### Calculated effective hole mass, effective electron mass and volume per atom of crystals that contain barium

For 14 crystals that contain barium, the effective hole mass, effective electron mass and volume per atom were computed at the rSCAN level with VASP. The results are collected in the table. The mean atomic mass is not a result of the calculations but follows directly from the formula.

| crystal | structure | mean atomic mass (u) | hole mass (mₑ) | electron mass (mₑ) | volume per atom (Å³) |
|---|---|---|---|---|---|
| BaZrAl2O6 | P4/mmm | 37.9 | 1.9 | 0.653 | 10.42 |
| BaSc2ZrO6 | P4/mmm | 41.4 | 1.0 | 0.836 | 12.91 |
| BaSrTi2O6 | P4mm | 41.7 | 1.2 | 0.634 | 12.38 |
| BaSrTi2O6 | R3m | 41.7 | 1.2 | 0.791 | 12.41 |
| BaZrGa2O6 | P4/mmm | 46.4 | 1.2 | 0.681 | 11.31 |
| BaSrZr2O6 | R3m | 50.3 | 1.3 | 0.525 | 14.53 |
| Ba2ZrSnO6 | P4/mmm | 58.1 | 1.4 | 0.326 | 14.43 |
| Ba2LaSbO6 | R-3 | 63.1 | 7.4 | 0.665 | 16.06 |
| BaCl2 | fluorite | 69.4 | 1.2 | 0.958 | 32.71 |
| BaW2PbO8 | I-4 | 70.0 | 2.8 | 1.159 | 15.72 |
| BaHf2PbO6 | Amm2 | 79.8 | 1.6 | 0.910 | 14.26 |
| Ba2SbCl | R-3m | 108.0 | 0.7 | 0.433 | 40.14 |
| BaSe | rock salt | 108.2 | 0.5 | 0.418 | 36.62 |
| BaCa2PbBiSbS | I4mm | 112.5 | 0.3 | 0.318 | 34.44 |

The largest volume per atom in the table is found for Ba2SbCl (40.14 Å³), the smallest for BaZrAl2O6 (10.42 Å³). Where the volume per atom is larger, the mean atomic mass is, as a rule, higher too. Against this trend, the mean atomic mass of BaSc2ZrO6 (41.4 u) is lower than that of BaZrGa2O6 (46.4 u), even though the volume per atom of BaSc2ZrO6 (12.91 Å³) is larger than that of BaZrGa2O6 (11.31 Å³). The 10 crystals that contain oxygen have a mean volume per atom of 13.44 Å³, the others one of 35.98 Å³.